**Substitution energy, density of states near the Fermi level, change in volume per atom and distance to the site's neighbours of tantalum-doped crystals that contain silicon**

Below are 15 tantalum-doped crystals that contain silicon. For each one the table gives the substitution energy, density of states near the Fermi level, change in volume per atom and distance to the site's neighbours, as calculated with PBEsol in the unnamed code.

| crystal | crystal structure | defect | substitution energy (eV) | DOS within 0.4 eV of the Fermi level (states/eV per atom) | change in volume (%) | mean distance to neighbours (Å) |
|---|---|---|---|---|---|---|
| TiWSiGe | Pmm2 | Ta-doped, cell of 32 atoms | −0.5 | 0.48 | 0.643 | 2.817 |
| HfTiSi4 | F222 | Ta-doped, cell of 36 atoms | −0.1 | 0.31 | −0.923 | 2.695 |
| Nb3Si | Pm-3n | Ta-doped, cell of 32 atoms | 0.1 | 1.06 | 0.009 | 2.937 |
| Zr5Si3 | P6_3/mcm | Ta-doped, cell of 32 atoms | 0.3 | 0.52 | −0.914 | 2.748 |
| MoSi2 | I4/mmm | Ta-doped, cell of 27 atoms | 0.5 | 0.19 | 0.927 | 2.625 |
| HfTi3Si4 | Pm | Ta-doped, cell of 32 atoms | 0.6 | 0.38 | −0.871 | 2.647 |
| Ti3VSi4 | Pmmm | Ta-doped, cell of 32 atoms | 0.7 | 0.64 | 0.563 | 2.745 |
| Ti4Si3Ge | Fmmm | Ta-doped, cell of 32 atoms | 0.7 | 0.61 | 0.604 | 2.770 |
| CrSi2 | I4/mmm | Ta-doped, cell of 27 atoms | 0.7 | 0.23 | 3.032 | 2.558 |
| ZrHfTi2Si8 | Cm | Ta-doped, cell of 24 atoms | 0.8 | 0.33 | 0.539 | 2.687 |
| Hf2SiGeTe2 | P-4m2 | Ta-doped, cell of 24 atoms | 1.3 | 0.24 | 1.875 | 2.791 |
| ZrNi2Si2 | I4/mmm | Ta-doped, cell of 25 atoms | 1.7 | 0.60 | −1.347 | 2.941 |
| ThCr2Si2 | I4/mmm | Ta-doped, cell of 25 atoms | 2.5 | 0.84 | −4.539 | 3.114 |
| BaSi2 | CdI2 type | Ta-doped, cell of 27 atoms | 2.9 | 0.44 | −2.128 | 2.778 |
| NiSi2 | fluorite | Ta-doped, cell of 24 atoms | 3.0 | 0.38 | 4.362 | 2.520 |

The table spans distance to the site's neighbours values from 2.520 Å for Ta-doped NiSi2 up to 3.114 Å for Ta-doped ThCr2Si2. A larger distance to the site's neighbours mostly comes with a higher density of states near the Fermi level in this table, though not in every case. Exceptions exist. For Ta-doped TiWSiGe, the distance to the site's neighbours is 2.817 Å and the density of states near the Fermi level 0.48 states/eV per atom, for Ta-doped Ti3VSi4 they are 2.745 Å and 0.64 states/eV per atom, so the distance to the site's neighbours of Ta-doped TiWSiGe is larger while its density of states near the Fermi level is lower.

For the defects, charge is zero, and energies are for exchanging atoms with the pure elements.